The following table holds results for 8 point defects in crystals that contain yttrium, namely their maximum shift of a host atom, defect formation energy and outward shift of the neighbours. These were computed with PET-OMAD-S in UPET 0.3.1.

| crystal | crystal structure | defect | max. shift of a host atom (Å) | defect formation energy (eV) | mean outward shift of neighbours (Å) |
|---|---|---|---|---|---|
| Y2Sc3N5 | R-3m | Sc vacancy (site 2 of 2), cell of 39 atoms | 0.14 | 9.8 | 0.1 |
| YSc5N6 | P-3m1 | N vacancy (site 3 of 3), cell of 35 atoms | 0.12 | 3.5 | 0.1 |
| YScIn2N4 | R-3m | Y-on-Sc antisite, cell of 32 atoms | 0.06 | 0.2 | 0.1 |
| LaYB4C4 | P4/m | La-on-Y antisite, cell of 40 atoms | 0.06 | 0.8 | 0.0 |
| YAgAu4 | F-43m | Ag-on-Y antisite, cell of 24 atoms | 0.33 | 2.9 | 0.0 |
| NaYPd10 | P6/mmm | Pd vacancy (8-fold site), cell of 35 atoms | 0.15 | 1.4 | −0.1 |
| Y3Pd4 | R-3 | Pd-on-Y antisite, cell of 28 atoms | 0.48 | 3.1 | −0.1 |
| YAl3 | P6_3/mmc | Y vacancy, cell of 23 atoms | 0.22 | 3.1 | −0.1 |

As a general tendency, the maximum shift of a host atom and the outward shift of the neighbours move in opposite directions: crystals whose maximum shift of a host atom is larger usually have a smaller outward shift of the neighbours. This does not hold for the Sc vacancy in Y2Sc3N5 and the La-on-Y antisite in LaYB4C4. Although the Sc vacancy in Y2Sc3N5 has the larger maximum shift of a host atom of the two (0.14 Å against 0.06 Å), its outward shift of the neighbours is larger, at 0.1 Å against 0.0 Å. The 3 crystals that contain scandium have a mean maximum shift of a host atom of 0.11 Å, against 0.25 Å for the rest. The defects are neutral, and their energies are for atoms exchanged with the pure elements.